Table of mean nearest-neighbour distance, elastic constant C13 and Debye temperature for crystals of four elements

The table below gives the mean nearest-neighbour distance, elastic constant C13 and Debye temperature of 13 crystals of four elements, calculated with SevenNet-l3i5 in SevenNet.

| crystal | structure | mean nearest-neighbour distance (Å) | C13 (GPa) | elastic Debye temperature (K) |
|---|---|---|---|---|
| AlGaCdTe4 | I-4 | 2.69 | 21.1 | 170.40 |
| Ca2ZnCdSe4 | P4/mmm | 2.90 | 32.8 | 267.12 |
| ZrHfNbN3 | I4mm | 2.22 | 172.0 | 489.30 |
| Ti3Al2Mo3C4 | P3m1 | 2.22 | 141.8 | 527.07 |
| MgCd2Hg3S6 | P3m1 | 2.56 | 35.4 | 185.66 |
| LaLuAl2O6 | P4/mmm | 2.02 | 134.7 | 589.80 |
| LuAlIn2O6 | R3 | 2.02 | 98.0 | 451.49 |
| Gd2TiAlO6 | P4/mmm | 2.04 | 118.3 | 510.50 |
| Ba3HfTi2O9 | P-3m1 | 2.19 | 91.2 | 522.46 |
| La2LuScO6 | P-6m2 | 2.18 | 91.3 | 399.67 |
| Cs3K2AgSb2 | R-3m | 3.40 | 3.5 | 110.21 |
| ZrNbSi2O8 | I-4m2 | 1.72 | 151.1 | 639.37 |
| ZrHfWN3 | P3m1 | 2.20 | 240.8 | 363.87 |

On the whole, a larger mean nearest-neighbour distance goes with a lower Debye temperature. One departure from the tendency involves Ti3Al2Mo3C4 and LuAlIn2O6. Although Ti3Al2Mo3C4 has the larger mean nearest-neighbour distance of the two, at 2.22 Å against 2.02 Å, its Debye temperature of 527.07 K is higher than the 451.49 K of LuAlIn2O6. At 3.40 Å, the mean nearest-neighbour distance of Cs3K2AgSb2 is the largest in the table. The mean nearest-neighbour distance of ZrNbSi2O8, at 1.72 Å, is the smallest.